For 12 crystals of space group I-42d, formation energy, density, band gap and volume per atom as calculated with AM05 using SIESTA 5.4.2.

| crystal | formation energy (eV/atom) | density (g/cm³) | band gap (eV) | volume per atom (Å³) |
|---|---|---|---|---|
| NaGaTe2 | -0.572 | 4.2 | 1.5 | 34.57 |
| ZnSnSb2 | 0.035 | 5.6 | 0.0 | 31.98 |
| GaAgTe2 | -0.211 | 5.8 | 0.3 | 30.83 |
| Sn3Bi | 0.017 | 8.1 | 0.0 | 28.91 |
| Sn3Sb | 0.005 | 7.1 | 0.0 | 27.80 |
| InSn3 | 0.007 | 7.2 | 0.0 | 27.08 |
| GeSn3 | 0.059 | 7.0 | 0.0 | 25.31 |
| CuAsSe2 | 0.075 | 4.9 | 0.4 | 25.08 |
| InCuSe2 | -0.367 | 5.6 | 0.0 | 24.96 |
| GeSnAs2 | 0.142 | 5.7 | 0.0 | 24.95 |
| SiSn3 | 0.139 | 6.5 | 0.0 | 24.41 |
| GeSnP2 | 0.159 | 4.7 | 0.0 | 22.20 |

Volume per atom tends to fall as formation energy rises in this table. ZnSnSb2 and InCuSe2 go against this. ZnSnSb2 has the higher formation energy (0.035 eV/atom against -0.367 eV/atom) but a larger volume per atom (31.98 Å³ against 24.96 Å³). NaGaTe2 tops the table in volume per atom with 34.57 Å³, and GeSnP2 comes last with 22.20 Å³. Crystals that contain germanium (3 of them) average 24.15 Å³ in volume per atom, against 28.40 Å³ for the others.

Calculated with AM05, band gaps usually come out smaller than in measurements.